This entry gives minimum direct gap and ionisation energy for 19 films with (11-20) faces. The values come from SCAN calculations in VASP. Geometries were not relaxed here. They were taken from a relaxation with PBEsol.

| crystal | crystal structure | film | minimum direct gap (eV) | ionisation energy (eV) |
|---|---|---|---|---|
| BeO(11-20) | wurtzite | 10.8 Å | 6.818 | 7.739 |
| AlN(11-20) | wurtzite | 9.4 Å | 3.512 | 6.101 |
| Mg2AsI(11-20) | P3m1 | 4.1 Å | 2.298 | 5.228 |
| AlIn2AsP2(11-20) | P3m1 | 4.1 Å | 2.284 | 5.712 |
| Zn2Cd3Se2S3(11-20) | R3m | 8.1 Å | 2.161 | 6.162 |
| Al2SbP(11-20) | R3m | 4.1 Å | 2.146 | 5.765 |
| Al2GaInP4(11-20) | P3m1 | 9.8 Å | 1.966 | 5.733 |
| Cd5Se2S3(11-20) | R3m | 8.4 Å | 1.932 | 6.141 |
| LiInAsCl(11-20) | R3m | 8.4 Å | 1.891 | 5.404 |
| CdTe(11-20) | wurtzite | 11.5 Å | 1.803 | 5.547 |
| Sc3AlN4(11-20) | R-3m | 6.2 Å | 1.778 | 3.790 |
| Si5Ge(11-20) | P3m1 | 7.7 Å, H-capped | 1.474 | 4.907 |
| Al2SbAs(11-20) | R3m | 8.4 Å | 1.448 | 5.290 |
| AlGaInSb3(11-20) | P3m1 | 4.4 Å | 1.422 | 5.062 |
| Al4C3(11-20) | R-3m | 8.3 Å | 1.381 | 4.924 |
| Mg2AsCl(11-20) | R3m | 10.9 Å | 1.161 | 4.659 |
| GaInN2(11-20) | – | 8 Å, In at the surface | 1.006 | 5.630 |
| AlGa3AsP3(11-20) | R3m | 5.8 Å | 0.671 | 5.584 |
| GeTe(11-20) | R3m | 4.2 Å | 0.615 | 4.477 |

The ionisation energy follows the minimum direct gap in most cases. A larger minimum direct gap tends to mean a higher ionisation energy. An example that breaks the trend is Sc3AlN4(11-20), whose minimum direct gap of 1.778 eV is larger than the 0.671 eV of AlGa3AsP3(11-20), but whose ionisation energy of 3.790 eV is lower than the 5.584 eV of AlGa3AsP3(11-20).